# Surface energy, electron affinity and ionisation energy for a set of films with (11-20) faces

The table below lists the calculated surface energy, electron affinity and ionisation energy of 10 films with (11-20) faces, obtained with PBE in GPAW.

\begin{tabular}{lrrrrr}
\hline
crystal & crystal structure & film & surface energy (J/m²) & electron affinity (eV) & ionisation energy (eV) \\
\hline
CsBiF6(11-20) & R-3 & 12.4 Å & 0.064 & 6.533 & 9.50 \\
Cd3Te2Se(11-20) & P3m1 & 4.6 Å & 0.165 & 3.629 & 5.53 \\
CdHgSeS(11-20) & R3m & 6.5 Å & 0.250 & 4.428 & 5.62 \\
GeSnTeSe(11-20) & R3m & 10.6 Å & 0.275 & 4.128 & 4.66 \\
MgPbSeS(11-20) & R3m & 8.1 Å & 0.295 & 3.252 & 5.17 \\
CaZn2Sb2(11-20) & P-3m1 & 4.5 Å & 0.391 & 3.350 & 4.64 \\
GaInAs2(11-20) & P3m1 & 6.3 Å & 0.435 & 4.332 & 5.23 \\
Al3SbAsP(11-20) & P3m1 & 6.2 Å & 0.653 & 4.982 & 5.12 \\
Si3Ge2SnC2(11-20) & P3m1 & 9.1 Å & 0.676 & 4.368 & 4.41 \\
HfSiC2(11-20) & P6\_3mc & 8.3 Å & 1.216 & 2.729 & 3.81 \\
\hline
\end{tabular}

At the top of the range stands CsBiF6(11-20), with an ionisation energy of 9.50 eV. At the bottom stands HfSiC2(11-20), with 3.81 eV. Next, set ionisation energy against surface energy. On the whole, the crystals with a higher ionisation energy are those with a lower surface energy. Against the tendency, GaInAs2(11-20) combines a higher ionisation energy than GeSnTeSe(11-20) (5.23 eV against 4.66 eV) with a surface energy that is higher (0.435 J/m² against 0.275 J/m²). Al3SbAsP(11-20) and CaZn2Sb2(11-20) do not follow the tendency either. Here Al3SbAsP(11-20) has the higher ionisation energy, at 5.12 eV against 4.64 eV for CaZn2Sb2(11-20), while its surface energy is higher, with 0.653 J/m² against 0.391 J/m².